### Films with (10-10) faces: calculated density of states near the Fermi level, mean nearest-neighbour distance, work function and surface energy

All entries in the table below, the density of states near the Fermi level, mean nearest-neighbour distance, work function and surface energy of 18 films with (10-10) faces, are results of calculations with PBEsol performed in VASP 6.6.1.

```
crystal,crystal structure,film,DOS within 0.2 eV of the Fermi level (states/eV per atom),mean nearest-neighbour distance (Å),work function (eV),surface energy (J/m²)
BaMg2(10-10),P6_3/mmc,11.4 Å,1.0,3.2971,2.465,0.52
Cu3AuSn4(10-10),P-3m1,7.2 Å,0.5,2.5673,4.282,0.91
Ag(10-10),hcp,7.4 Å,0.3,2.8110,4.508,1.03
TiS(10-10),NiAs type,8.3 Å,1.1,2.3772,3.947,1.35
FeSb(10-10),NiAs type,10.3 Å,1.2,2.5124,4.628,1.40
Pd2Ge(10-10),P-62m,11.6 Å,0.3,2.4805,4.771,1.54
MoP(10-10),NiAs type,8.3 Å,0.7,2.3734,4.815,1.77
NiPdSi(10-10),P-62m,15.8 Å,0.3,2.3366,4.812,2.06
Re2N(10-10),P6_3/mmc,4.9 Å,0.6,2.0819,4.985,2.06
Al2CuIr(10-10),P6_3mc,10.8 Å,0.3,2.4656,4.246,2.17
CoRh(10-10),R-3m,6.0 Å,1.7,2.4622,4.742,2.64
CoNi(10-10),R-3m,4.2 Å,1.4,2.3444,4.781,2.76
RhB(10-10),NiAs type,8.7 Å,0.2,2.0808,4.418,2.77
Ni3Mo2P(10-10),P6_3/mmc,4.1 Å,1.2,2.3178,4.599,2.83
MoB2(10-10),P6_3/mmc,7.6 Å,0.3,1.8856,4.450,3.12
Ti2CO(10-10),R-3m,5.2 Å,0.6,1.9527,4.068,3.14
V2WC3(10-10),P-62c,8.5 Å,0.5,2.0294,4.130,3.17
Ti2CN(10-10),R-3m,5.2 Å,0.6,1.9450,3.985,3.88
```

As a rule, crystals with a larger mean nearest-neighbour distance tend to have a lower surface energy, though the tendency is not strict. The tendency breaks down for Al2CuIr(10-10) and MoP(10-10): Al2CuIr(10-10) has the larger mean nearest-neighbour distance of the two (2.4656 Å against 2.3734 Å), yet its surface energy (2.17 J/m²) is higher than that of MoP(10-10) (1.77 J/m²). The surface energy spans a range from 0.52 J/m² for BaMg2(10-10) to 3.88 J/m² for Ti2CN(10-10).